The table gives change in volume per atom and distance to the site's neighbours for 8 point defects in crystals that contain thorium, calculated with MACE-MPA-0 in MACE.

| crystal | crystal structure | defect | change in volume (%) | mean distance to neighbours (Å) |
|---|---|---|---|---|
| Th3Y | Cu3Au type | La-doped, cell of 32 atoms | 0.4 | 3.6084 |
| ThAl2Au2 | P4/nmm | 10% La | 0.4 | 3.4067 |
| Th3In5 | Cmcm | Hg-doped, cell of 32 atoms | −0.2 | 3.2710 |
| ThIr2 | cubic Laves | Ta-doped, cell of 24 atoms | −1.8 | 3.1531 |
| ThSi | Pnma | Sc-doped, cell of 32 atoms | −1.2 | 3.0146 |
| ThCd2 | P6/mmm | 4.17% In | 0.2 | 2.9602 |
| ThN | rock salt | Br-doped, cell of 32 atoms | 2.7 | 2.8025 |
| ThCu2 | P6/mmm | 4.17% Co | −0.5 | 2.5698 |

Knowing the distance to the site's neighbours of a crystal here says little about its change in volume per atom. Distance to the site's neighbours ranges from 2.5698 Å for ThCu2 with 4.17% Co to 3.6084 Å for La-doped Th3Y.